Computed gap between filled and empty levels, outward shift of the neighbours, defect formation energy and maximum shift of a host atom for point defects in crystals that contain sulfur

The table below lists the gap between filled and empty levels, outward shift of the neighbours, defect formation energy and maximum shift of a host atom of 6 point defects in crystals that contain sulfur, all calculated with PBEsol in VASP 6.6.1.

| crystal | crystal structure | defect | gap between filled and empty levels (eV) | mean outward shift of neighbours (Å) | defect formation energy (eV) | max. shift of a host atom (Å) |
|---|---|---|---|---|---|---|
| GeSnTeS | R3m | S-on-Te antisite, cell of 28 atoms | 0.23 | −0.185 | −0.21 | 0.2 |
| Sb4Se5S | – | S-on-Se antisite (site 1 of 3), sheet, cell of 20 atoms | 0.42 | −0.056 | −0.07 | 0.1 |
| Pb2SeS | P4/nmm | S-on-Se antisite, cell of 32 atoms | 0.15 | −0.048 | −0.03 | 0.1 |
| KCSN | Pbcm | S vacancy, cell of 31 atoms | 4.01 | −0.169 | 1.39 | 0.4 |
| Cd5HgSe3S3 | P3m1 | S vacancy (site 3 of 3), cell of 35 atoms | 0.56 | −0.371 | 2.69 | 0.8 |
| LiNbS2 | P6_3/mmc | Nb vacancy, cell of 31 atoms | 0.00 | 0.008 | 5.27 | 0.1 |

Crystals with a larger maximum shift of a host atom mostly show a smaller outward shift of the neighbours, although not every pair need follow this. One exception is given by the S vacancy in KCSN and the S-on-Te antisite in GeSnTeS: the maximum shift of a host atom is larger for the S vacancy in KCSN (0.4 Å) than for the S-on-Te antisite in GeSnTeS (0.2 Å), while the outward shift of the neighbours is larger for the S vacancy in KCSN (−0.169 Å) than for the S-on-Te antisite in GeSnTeS (−0.185 Å).

The energies below are for neutral defects, where atoms are exchanged with the pure elements.